**Table of maximum shift of a host atom and gap between filled and empty levels for sulfur interstitials**

The table below lists the maximum shift of a host atom and gap between filled and empty levels of 14 sulfur interstitials. I calculated all values with r2SCAN in VASP.

```
crystal,crystal structure,defect,max. shift of a host atom (Å),gap between filled and empty levels (eV)
NaYS2,R-3m,"S interstitial, cell of 29 atoms",1.062,2.515
Mg8TeSe3S4,P3m1,"S interstitial, cell of 49 atoms",1.161,2.103
Zn3SeS2,P3m1,"S interstitial, cell of 25 atoms",1.369,1.687
Sr4Se3S,Pm-3m,"S interstitial, cell of 33 atoms",0.998,2.606
RuGeS,Pmn2_1,"S interstitial, cell of 25 atoms",1.171,0.158
Cd3Hg3Se5S,P3m1,"S interstitial, cell of 37 atoms",1.415,0.024
MgIn2S4,spinel,"S interstitial, cell of 29 atoms",0.884,1.243
SiS2,I-42d,"S interstitial, cell of 25 atoms",0.987,2.638
InGaZnO4,R3m,"S interstitial, cell of 29 atoms",1.334,1.256
Hg2TeS,P6_3mc,"S interstitial, cell of 33 atoms",0.533,0.000
MgCdS2,I-42d,"S interstitial, cell of 33 atoms",1.050,2.031
Sn2Pb3S5,C2/m,"S interstitial, cell of 31 atoms",1.012,0.661
Sc2SO2,P6_3/mmc,"S interstitial, cell of 31 atoms",0.984,1.063
Pb5Se2S3,R-3m,"S interstitial, cell of 31 atoms",1.007,0.787
```

I find the largest gap between filled and empty levels for the S interstitial in SiS2, 2.638 eV, and the smallest for the S interstitial in Hg2TeS, 0.000 eV. There is no clear tendency linking the gaps between filled and empty levels and the maximum shifts of a host atom of these crystals. A similar gap between filled and empty levels does not guarantee a similar maximum shift of a host atom. The S interstitial in MgIn2S4 has 1.243 eV and the S interstitial in InGaZnO4 has 1.256 eV, but their maximum shifts of a host atom are 0.884 Å and 1.334 Å.